### Crystals of three elements: Debye temperature, formation energy and Poisson's ratio

The values in the following table are the Debye temperature, formation energy and Poisson's ratio of 7 crystals of three elements. I obtained them from PET-OMAD-S calculations carried out in UPET 0.3.1.

| crystal | structure | elastic Debye temperature (K) | formation energy (eV/atom) | Poisson's ratio |
|---|---|---|---|---|
| GaInSe3 | P6_3/mmc | 194.47 | −0.3637 | 0.379 |
| Cd5Se4S | I-4m2 | 183.41 | −0.5760 | 0.371 |
| Mg4Te3S | Cm | 197.75 | −0.9448 | 0.358 |
| Hf4CN2 | Cmme | 424.40 | −1.4454 | 0.254 |
| NaLiTe | P4/nmm | 229.61 | −0.9898 | 0.245 |
| ScInN2 | P-3m1 | 612.44 | −0.9548 | 0.240 |
| Al2TeS2 | I4_1md | 286.30 | −0.8538 | 0.212 |

Of the crystals listed, GaInSe3 has the highest formation energy, −0.3637 eV/atom, and Hf4CN2 the lowest, −1.4454 eV/atom. I see a general tendency for the formation energy to be lower in crystals whose Debye temperature is higher. The formation energy of GaInSe3 is higher than that of Cd5Se4S (−0.3637 eV/atom against −0.5760 eV/atom), even though GaInSe3 has the higher Debye temperature (194.47 K against 183.41 K). With Debye temperatures of 194.47 K and 197.75 K, GaInSe3 and Mg4Te3S are almost alike in this respect. Their formation energies, −0.3637 eV/atom and −0.9448 eV/atom, are not.